Crystals of space group P3_221: lattice parameter a and minimum direct gap

For 7 crystals of space group P3_221, the lattice parameter a and minimum direct gap were computed with PBEsol, using VASP 6.6.1. The results are given in the table.

```
crystal  a (Å)  minimum direct gap (eV)
AlSbO4    5.19                    2.666
SiS2      5.68                    2.440
S         4.44                    2.284
GeS2      5.80                    1.816
AlBiO4    5.13                    1.233
HgSe      4.26                    0.622
Se        4.03                    0.408
```

Crystals with a larger minimum direct gap mostly have a larger lattice parameter a as well, though this is a tendency and not a strict rule. Compare AlSbO4 with GeS2. Although AlSbO4 has the larger minimum direct gap (2.666 eV versus 1.816 eV), its lattice parameter a of 5.19 Å is smaller than the 5.80 Å of GeS2.